**Table: volume per atom and degree of spin polarisation near the Fermi level of crystals that contain oxygen**

Runs in VASP with PBEsol gave the volume per atom and degree of spin polarisation near the Fermi level of the 6 crystals that contain oxygen listed in the table.

\begin{tabular}{lrrr}
\hline
crystal & structure & volume per atom (Å³) & degree of spin polarisation (\%) \\
\hline
Nd2MnO4 & I4/mmm & 13.1 & 73.4 \\
HfRuPb2O6 & I4/m & 12.9 & 84.9 \\
NiSbO3 & R3c & 11.5 & 40.6 \\
ScInNiO4 & I4mm & 10.8 & 45.9 \\
Fe3SbO6 & R3 & 10.7 & 20.7 \\
VO & P-62m & 9.5 & 23.1 \\
\hline
\end{tabular}

Crystals with a higher degree of spin polarisation near the Fermi level mostly had a larger volume per atom as well. One case ran the other way: HfRuPb2O6, with the higher degree of spin polarisation near the Fermi level (84.9 % against 73.4 % for Nd2MnO4), had a volume per atom of 12.9 Å³, smaller than the 13.1 Å³ of Nd2MnO4. Of the crystals in the table, HfRuPb2O6 had the highest degree of spin polarisation near the Fermi level (84.9 %) and Fe3SbO6 the lowest degree of spin polarisation near the Fermi level (20.7 %).